Below are work function and maximum atomic spin moment of 15 films that contain iron, calculated with PBEsol using GPAW 26.7.0.

```
crystal          crystal structure                    film  work function (eV)  max. spin moment of an atom (μB)
Ga3Fe(001)                P4_2/mnm                  13.0 Å               4.546                              1.17
FeCo2NiB2(110)                Fmm2                   3.6 Å               4.572                              2.56
MnAl2FeSn2(001)              P-4m2                  17.9 Å               4.581                              2.04
CrFeB2(010)                 Pmc2_1                   8.1 Å               4.611                              1.50
ZnCrFeCo(110)                F-43m                   4.1 Å               4.653                              2.54
Fe6SiSn(0001)                    –  8 Å, Si at the surface               4.690                              2.43
FeTe2(010)                    Pnnm                  15.4 Å               4.790                              1.46
FeB(001)                         –  8 Å, Fe at the surface               4.848                              1.80
Fe2CoPt(001)                  Cmcm                   6.1 Å               4.884                              3.02
MnFeRh2(110)                     –  8 Å, Fe at the surface               4.905                              3.14
ZnFeNi2(110)                  Pmmm                   8.1 Å               4.971                              2.80
Fe2Ni(10-11)             CdI2 type                   9.9 Å               5.013                              2.76
FeCo2Ni3(100)                 C2/m                   4.0 Å               5.032                              2.80
FeCoPt2(110)                     –  8 Å, Co at the surface               5.074                              2.90
FeNi2Pt(110)                  Imma                   4.2 Å               5.243                              2.94
```

At 5.243 eV, the work function of FeNi2Pt(110) is the largest here. The work function of Ga3Fe(001), 4.546 eV, is the smallest. Where the work function is larger, the maximum atomic spin moment is mostly larger as well. An exception: FeTe2(010) has a larger work function than FeCo2NiB2(110) (4.790 eV, 4.572 eV), and still its maximum atomic spin moment is smaller (1.46 μB, 2.56 μB). A further case is FeCo2Ni3(100), whose work function of 5.032 eV is larger than the 4.884 eV of Fe2CoPt(001), even though its maximum atomic spin moment of 2.80 μB is smaller than the 3.02 μB of Fe2CoPt(001). Ga3Fe(001) and FeCo2NiB2(110) have nearly the same work function (4.546 eV, 4.572 eV) but clearly different maximum atomic spin moment: 1.17 μB vs 2.56 μB.